Crystals of space group Cm: volumes per atom

Here we list volumes per atom for 10 crystals of space group Cm. The calculations used CHGNet 0.3.0 and were run in the chgnet package. Unlike the other values, the mean atomic mass does not come from the calculations. It is fixed by the formula.

```
crystal      mean atomic mass (u)  volume per atom (Å³)
TiCrCN                       31.5                   9.2
MgZrO3                       32.7                  12.5
Y4Sc2GaInN8                  46.4                  13.2
Ti3SeS2                      47.8                  15.8
GaAlAs2                      61.6                  23.7
Si3Ge4Sn                     61.7                  23.8
Ta3NbN4O4                    63.0                  13.8
MgCd5S6                      64.9                  25.7
AlIn3As2P2                   72.9                  26.1
Ge7Sn                        78.4                  25.3
```

As a rule of thumb, a higher mean atomic mass comes with a larger volume per atom in this table. Some crystals do not follow it. Compare Ta3NbN4O4 and GaAlAs2. Ta3NbN4O4 has the higher mean atomic mass, 63.0 u against 61.6 u. But its volume per atom is smaller, 13.8 Å³ against 23.7 Å³. AlIn3As2P2 has the largest volume per atom in the table, 26.1 Å³. TiCrCN has the smallest volume per atom, 9.2 Å³.